## Results for sheets that contain oxygen: electron affinity, ionisation energy and band gap

We calculated the electron affinity, ionisation energy and band gap of 12 sheets that contain oxygen with rev-vdW-DF2, using VASP 6.6.1, and collect the values below.

| crystal | form | electron affinity (eV) | ionisation energy (eV) | band gap (eV) |
|---|---|---|---|---|
| CrBrO | single layer | 4.91 | 5.4 | 0.5 |
| Ge3Sb2O9 | 2 layers | 2.56 | 5.8 | 3.2 |
| SnPHO3 | 2 layers | 2.52 | 6.2 | 3.7 |
| WO2 | 3 layers | 5.27 | 6.4 | 1.2 |
| SbAsO4 | single layer | 3.46 | 6.9 | 3.5 |
| WBr2O2 | single layer | 6.26 | 6.9 | 0.7 |
| Hg2MoO4 | 2 layers | 5.10 | 7.1 | 2.0 |
| B2O3 | 3 layers | 2.56 | 7.3 | 4.8 |
| NiPtO4 | single layer | 7.04 | 7.6 | 0.6 |
| As3H5O10 | 2 layers | 4.50 | 7.7 | 3.2 |
| CdMoTeO6 | 2 layers | 5.16 | 8.2 | 3.0 |
| SnO2 | single layer | 6.00 | 8.6 | 2.6 |

The band gap is largest for B2O3 at 4.8 eV and smallest for CrBrO at 0.5 eV. As the electron affinity grows, the band gap tends to fall, though not in every case. An exception appears between SnO2 (electron affinity 6.00 eV, band gap 2.6 eV) and CrBrO (electron affinity 4.91 eV, band gap 0.5 eV). The electron affinity is larger for SnO2, but its band gap is larger.